Volume per atom and formation energy across crystals that contain molybdenum

Calculated volume per atom and formation energy for 10 crystals that contain molybdenum follow. Method: r2SCAN, program: unnamed code.

| crystal | structure | volume per atom (Å³) | formation energy (eV/atom) |
|---|---|---|---|
| Mo2Pb3O7 | I4/mmm | 13.771 | −1.56 |
| PtIrMo6 | Pm-3 | 15.413 | −0.09 |
| HfTiMo2Si8 | Pm | 14.730 | −0.32 |
| Zr2TaMoSi4 | Pmm2 | 16.839 | −0.40 |
| TaVMoC2 | R3m | 11.441 | −0.47 |
| ZrMo2CN2 | P3m1 | 10.891 | −0.59 |
| W7Mo | Pm-3 | 16.097 | 0.12 |
| AlMo3 | Pm-3n | 15.127 | −0.26 |
| La3Mo2N3O4 | I-4m2 | 13.629 | −2.24 |
| TaRuWMo | F-43m | 15.664 | −0.12 |

Zr2TaMoSi4 has the largest volume per atom, 16.839 Å³. ZrMo2CN2 has the smallest, 10.891 Å³. The table shows a tendency for volume per atom to follow formation energy. Crystals with a higher formation energy mostly have a larger volume per atom. An exception: PtIrMo6 has a higher formation energy than Zr2TaMoSi4 (−0.09 eV/atom, −0.40 eV/atom), while its volume per atom of 15.413 Å³ is smaller than the 16.839 Å³ of Zr2TaMoSi4.